Computed band gap and effective electron mass of selected crystals that contain scandium

Listed below are the calculated band gap and effective electron mass of 6 crystals that contain scandium. The calculations were done with PBEsol in FLEUR. Before these calculations, the structures were relaxed with a different method, r2SCAN. Unlike the other columns, the mean atomic mass does not come from the calculations but simply from the formula.

```
crystal,mean atomic mass (u),band gap (eV),electron mass (mₑ)
YSc2InN4 (Pmm2),43.7,0.7,0.257
ScIn3O6 (R3),48.5,2.1,0.265
Sc3AlInN5 (Cmcm),34.7,0.4,0.266
Y3Sc2InN6 (P-3m1),46.3,0.4,0.325
LiScAg2Cl6 (Fm-3m),48.0,1.5,0.338
ScInN2 (R-3m),46.9,1.8,0.695
```

In most cases, a larger band gap goes together with a higher mean atomic mass. The trend does not hold for YSc2InN4 and Y3Sc2InN6. Although YSc2InN4 has the larger band gap of the two (0.7 eV against 0.4 eV), its mean atomic mass is lower than that of Y3Sc2InN6 (43.7 u against 46.3 u).